# Crystals of space group P6_3/mmc: calculated density and maximum zone-centre phonon frequency without LO shift

This table gives the density and maximum zone-centre phonon frequency without LO shift for 7 crystals of space group P6_3/mmc. The values come from calculations with PET-OMat-S, done in UPET.

| crystal | density (g/cm³) | max. phonon at Γ, no LO shift (cm⁻¹) |
|---|---|---|
| GaSiN2 | 4.5 | 1073 |
| SrZrTe3 | 5.5 | 223 |
| InNiAg | 9.2 | 197 |
| YCdGe | 6.7 | 186 |
| La2Ge | 6.8 | 149 |
| Au | 18.2 | 135 |
| GdHgPb | 11.4 | 112 |

The table shows an inverse link. A higher maximum zone-centre phonon frequency without LO shift mostly comes with a lower density. InNiAg and YCdGe go against this tendency. The maximum zone-centre phonon frequency without LO shift of InNiAg is higher, 197 cm⁻¹ against 186 cm⁻¹. Yet its density is higher, 9.2 g/cm³ against 6.7 g/cm³. At the top of the range in density stands Au, with 18.2 g/cm³. At the bottom stands GaSiN2, with 4.5 g/cm³.